For each of 15 crystals of space group Imma, the table shows the density, minimum optical phonon frequency and Young's modulus. These are calculated values (MACE-MPA-0, MACE).

```
crystal,density (g/cm³),min. optical phonon at Γ (cm⁻¹),Young's modulus (GPa)
ScPdIr,11.0,-44.54,132.1
AlCuIr,10.8,-92.13,156.5
W2Si3Ge,10.4,124.81,452.5
TaAlCu,10.4,94.99,258.8
TaAl4W,8.4,61.23,143.4
MgTiPtO4,6.5,-173.97,75.5
GaInCuO4,6.2,65.09,122.6
ZrTaAl4,6.2,75.84,181.4
ZnAlInO4,5.6,98.43,191.8
ReSnS4,5.5,-167.78,52.8
VCrSe4,5.4,-54.83,27.2
MgZnGeO4,4.9,89.24,166.2
MgAlInO4,4.8,100.68,196.5
CaMnSnO4,4.6,98.21,93.9
TiSnS4,3.7,-54.72,61.1
```

Crystals with a higher minimum optical phonon frequency tend to have a higher Young's modulus as well. Compare CaMnSnO4 and AlCuIr. The minimum optical phonon frequency is 98.21 cm⁻¹ for CaMnSnO4 and -92.13 cm⁻¹ for AlCuIr, so CaMnSnO4 has the higher minimum optical phonon frequency. Still, its Young's modulus of 93.9 GPa is lower than the 156.5 GPa of AlCuIr. Averaged over the 3 crystals that contain indium, the minimum optical phonon frequency is 88.07 cm⁻¹. For the others it is -3.64 cm⁻¹. The table lists imaginary frequencies as negative numbers. A structure with one of them is not stable in this form.